Crystals that contain ruthenium: elastic constant C33, elastic constant C44 and Poisson's ratio

The elastic constant C33, elastic constant C44 and Poisson's ratio shown here were obtained from PET-OMat-S calculations in UPET for 17 crystals that contain ruthenium.

```
crystal,structure,C33 (GPa),C44 (GPa),Poisson's ratio
RuO2,rutile,552.52,115.85,0.3160
PtRu4,P-3m1,507.22,63.20,0.3249
Sc2Co3Ru3C2,P-4m2,391.91,92.75,0.2742
Ti2TaRu3,P4/mmm,338.61,87.33,0.3196
NiRu,P4/mmm,317.70,170.00,0.3075
TaNbRu2,P4/mmm,310.79,68.56,0.3503
TiGaNiRu,P4mm,301.47,69.36,0.3076
Ga2RhRu,P4/mmm,301.22,80.24,0.3074
ZrRu2Si2,I4/mmm,283.64,68.49,0.3163
TiCoRu3Si10,R3m,278.58,86.96,0.3544
Ni5Ru3Si2Ge2,P3m1,263.33,53.43,0.3790
CoRuSiGe,P4mm,240.24,58.12,0.3661
Al4Ni3Ru,P4/mmm,234.22,121.37,0.2751
AlGaNi2Cu2Ru2,P4mm,233.12,113.22,0.3530
ScFe2RuO6,R3,231.66,74.64,0.3467
Ni2IrRuSi8,P4/mmm,209.00,54.04,0.3671
Li3PdRu3O8,R-3m,131.18,22.19,0.3903
```

The Poisson's ratio ranged from 0.2742 for Sc2Co3Ru3C2 to 0.3903 for Li3PdRu3O8. I found that a higher elastic constant C44 usually went together with a lower Poisson's ratio. The trend was broken by AlGaNi2Cu2Ru2 and TiGaNiRu: although the elastic constant C44 of AlGaNi2Cu2Ru2 (113.22 GPa) was higher than that of TiGaNiRu (69.36 GPa), its Poisson's ratio (0.3530) was higher than that of TiGaNiRu (0.3076). Another exception was TiCoRu3Si10 compared with ZrRu2Si2. With 86.96 GPa, TiCoRu3Si10 had the higher elastic constant C44 (against 68.49 GPa for ZrRu2Si2), yet we obtained a higher Poisson's ratio for TiCoRu3Si10, 0.3544 against 0.3163. For the 5 crystals that contain silicon, the mean Poisson's ratio came to 0.3566, compared with 0.3227 for all the others.